The table lists the density, minimum direct gap and mean nearest-neighbour distance of 10 crystals of three elements, calculated with vdW-DF-C09 in SIESTA. The column of mean atomic mass depends only on the formula of each crystal, not on the calculations.

| crystal | mean atomic mass (u) | density (g/cm³) | minimum direct gap (eV) | mean nearest-neighbour distance (Å) |
|---|---|---|---|---|
| HfNF (half-Heusler) | 70.50 | 10.39 | 4.115 | 2.223 |
| YGaO3 (cubic perovskite) | 41.33 | 6.20 | 3.410 | 2.063 |
| Cs2IF (P4/mbm) | 102.93 | 4.58 | 3.405 | 3.080 |
| CsYSe2 (R-3m) | 94.94 | 5.06 | 2.461 | 3.034 |
| InOF (Fddd) | 49.94 | 6.39 | 1.280 | 2.164 |
| LiCoO2 (R-3m) | 24.47 | 5.09 | 0.933 | 1.961 |
| Zn2Al2S5 (P-3m1) | 38.34 | 3.71 | 0.825 | 2.426 |
| ZnSiN2 (R3m) | 30.37 | 4.77 | 0.710 | 1.788 |
| AlGa2Sb3 (Imm2) | 88.62 | 4.99 | 0.342 | 2.671 |
| Ga2TeSe (R3m) | 86.50 | 5.20 | 0.286 | 2.525 |

The mean nearest-neighbour distance is largest for Cs2IF, at 3.080 Å, and smallest for ZnSiN2, at 1.788 Å. A larger mean nearest-neighbour distance tends to accompany a higher mean atomic mass, though not in every case. Zn2Al2S5 departs from this tendency: its mean nearest-neighbour distance is larger than that of InOF (2.426 Å against 2.164 Å), yet its mean atomic mass is lower (38.34 u against 49.94 u).